Listed here are 9 crystals that contain cobalt with their densities of states near the Fermi level, calculated at the PW91 level using SIESTA. The crystal structures were relaxed beforehand with a different method, PBE. I obtained the mean atomic mass from the formula, not from the calculations. Calculations of this kind do not show whether all of these crystals can be made, and some of them exist only on paper.

\begin{tabular}{lrrr}
\hline
crystal & structure & mean atomic mass (u) & DOS within 0.2 eV of the Fermi level (states/eV per atom) \\
\hline
FeCoNi & P3m1 & 58 & 1.18 \\
TaNbCo6 & P4/mmm & 78 & 1.05 \\
Co3PdSi3Ge & R3 & 55 & 0.44 \\
Co4NiRh & Cm & 66 & 0.97 \\
CoNi2Si6 & I4/mmm & 38 & 0.17 \\
Co3NiSi3Ge & R3 & 49 & 0.41 \\
Fe4Co3 & R-3m & 57 & 1.07 \\
Co3Ni2Pd2 & R3m & 72 & 1.32 \\
Co3PtSi3Ge & R3 & 66 & 0.46 \\
\hline
\end{tabular}

Where one crystal has a higher mean atomic mass than another, its density of states near the Fermi level is in most cases higher too. Co3PtSi3Ge does not fit this tendency: its mean atomic mass is higher than that of Fe4Co3 (66 u against 57 u), yet its density of states near the Fermi level is lower (0.46 states/eV per atom against 1.07 states/eV per atom). The mean density of states near the Fermi level is 0.37 states/eV per atom for the 4 crystals that contain silicon and 1.12 states/eV per atom for the others.